# Band gap and effective electron mass of crystals that contain tin

The table lists the band gap and effective electron mass of 9 crystals that contain tin, calculated with PBEsol in GPAW 26.7.0. Before these calculations, the crystal structures were relaxed with PBE. The mean atomic mass in the table follows from the formula rather than from the calculations.

```
crystal	mean atomic mass (u)	band gap (eV)	electron mass (mₑ)
Li2Cu2SnS4 (I-42m)	43	0.30	0.106
Cs2SnPbI6 (P4/mmm)	135	0.79	0.138
Ge3SnO8 (Cmmm)	39	0.55	0.162
HfSiGeSnO8 (Cm)	44	2.05	0.391
HfSi2SnO8 (Cm)	40	2.57	0.469
Hf2SiSnO8 (Immm)	53	1.92	0.370
HfSnO4 (P2_1/m)	60	2.60	0.422
Ba2SrHf4SnO12 (I4/mmm)	69	3.39	0.939
Ca4SnPbO8 (P2/m)	44	1.90	0.407
```

- The band gap and the effective electron mass tend to rise together: a larger band gap usually comes with a larger effective electron mass.
- Compare Cs2SnPbI6 with Ge3SnO8: the band gap is 0.79 eV for Cs2SnPbI6 and 0.55 eV for Ge3SnO8, while the effective electron mass is 0.138 mₑ and 0.162 mₑ. So the crystal with the larger band gap here has the smaller effective electron mass.
- Of all entries, Ba2SrHf4SnO12 has the largest effective electron mass, at 0.939 mₑ, and Li2Cu2SnS4 the smallest effective electron mass, at 0.106 mₑ.
- Crystals that contain hafnium, 5 in this table, reach a mean effective electron mass of 0.518 mₑ, while the others average 0.203 mₑ.

These calculations leave open whether every crystal here can be made. Some of them exist only on paper.